Each row is one of 7 crystals of space group P4/mmm that contain palladium. The columns hold maximum atomic spin moment and Fermi velocity. The values come from PBE calculations run in FLEUR MaX-R8.1. Before these calculations, all structures had been relaxed with PBEsol.

| crystal | max. spin moment of an atom (μB) | mean Fermi velocity (×10⁵ m/s) |
|---|---|---|
| FePd3 | 3.0 | 4.7 |
| Fe2PdPt | 2.9 | 4.3 |
| Fe2CoPd | 2.8 | 3.7 |
| Co3Pd | 1.8 | 3.1 |
| NiPd | 0.8 | 2.9 |
| Fe2PdRu | 2.8 | 2.0 |
| TiCu2Pd | 0.7 | 1.9 |

Where the maximum atomic spin moment is larger, the Fermi velocity is usually higher too. Fe2PdRu and Co3Pd run against this tendency. The maximum atomic spin moment of Fe2PdRu is larger, at 2.8 μB against 1.8 μB. Yet its Fermi velocity is lower, at 2.0 ×10⁵ m/s against 3.1 ×10⁵ m/s.

The maximum atomic spin moment ranges from 0.7 μB for TiCu2Pd to 3.0 μB for FePd3. The mean maximum atomic spin moment is 2.9 μB for the 4 crystals that contain iron. For the remaining crystals it is 1.1 μB.